## Table of band gaps, crystals of space group P-4m2 that contain oxygen

Calculated values of band gaps for 10 crystals of space group P-4m2 that contain oxygen follow. Method: PBEsol. Program: GPAW 26.7.0. Structures: relaxed with r2SCAN before these calculations. The mean atomic mass is not a calculated result. It follows from the formula.

| crystal | mean atomic mass (u) | band gap (eV) |
|---|---|---|
| NbAlO4 | 30.65 | 2.182 |
| ZrHfO4 | 55.62 | 4.066 |
| HfSiO4 | 45.10 | 2.254 |
| HfGeO4 | 52.52 | 1.093 |
| YNbO4 | 40.97 | 1.636 |
| LaNbO4 | 49.30 | 1.329 |
| HfTiO4 | 48.39 | 2.299 |
| HfSnO4 | 60.20 | 1.849 |
| LuNbO4 | 55.31 | 1.356 |
| ScNbO4 | 33.64 | 1.820 |

Range of the band gap: from 1.093 eV for HfGeO4 to 4.066 eV for ZrHfO4. No clear relation between the band gap and the mean atomic mass is seen in this table. Similar band gap, different mean atomic mass: HfSnO4 with 1.849 eV and 60.20 u, ScNbO4 with 1.820 eV and 33.64 u.